Transverse speed of sound and mean nearest-neighbour distance of crystals of two elements

The table below lists the transverse speed of sound and mean nearest-neighbour distance of 11 crystals of two elements, calculated with SevenNet-l3i5 in SevenNet.

```
crystal    structure  transverse speed of sound (km/s)  mean nearest-neighbour distance (Å)
PtS        rock salt                             1.093                               2.5495
Y2O3           P-4m2                             2.939                               2.2838
CoAg            Cmmm                             1.873                               2.5749
ScN      zinc blende                             3.712                               2.1198
Co3Pd           Imm2                             2.482                               2.4773
ZrO2          P2_1/c                             3.786                               2.1119
Ru5Re          P-62m                             2.604                               2.6760
Co5Ir           Amm2                             2.692                               2.4744
FeSi           P2_13                             3.297                               2.2827
ScCd       CsCl type                             1.734                               3.0721
NiIr3     Cu3Au type                             2.394                               2.6814
```

At the top of the range in transverse speed of sound sits ZrO2 with 3.786 km/s, and at the bottom PtS with 1.093 km/s. As a rule, the transverse speed of sound tends to be lower where the mean nearest-neighbour distance is larger. Against the tendency, the transverse speed of sound of NiIr3 is higher than that of PtS (2.394 km/s against 1.093 km/s), even though NiIr3 has the larger mean nearest-neighbour distance (2.6814 Å against 2.5495 Å).